The band gaps shown here were calculated for 6 crystals of space group Pmm2 that contain tellurium with PySCF 2.15.1 at the PBE level. Before these calculations, the structures were relaxed with rev-vdW-DF2. Mean atomic mass follows from the formula alone and is not a result of the calculations.

```
crystal,mean atomic mass (u),band gap (eV)
Cd4TeSeS2,90.0,0.00
Mo3SnTe8,118.9,0.00
Pb4TeSeS2,137.4,0.24
Sn4TeSeS2,93.2,0.25
Ge4TeSeS2,70.2,0.32
NbReW2Te8,139.0,0.58
```

No consistent trend connects the band gaps to the mean atomic masses in this set. Pb4TeSeS2 and NbReW2Te8 have nearly the same mean atomic mass (137.4 u and 139.0 u) but clearly different band gaps (0.24 eV and 0.58 eV). Down the group, the band gap decreases steadily: Ge4TeSeS2 0.32 eV, Sn4TeSeS2 0.25 eV, Pb4TeSeS2 0.24 eV.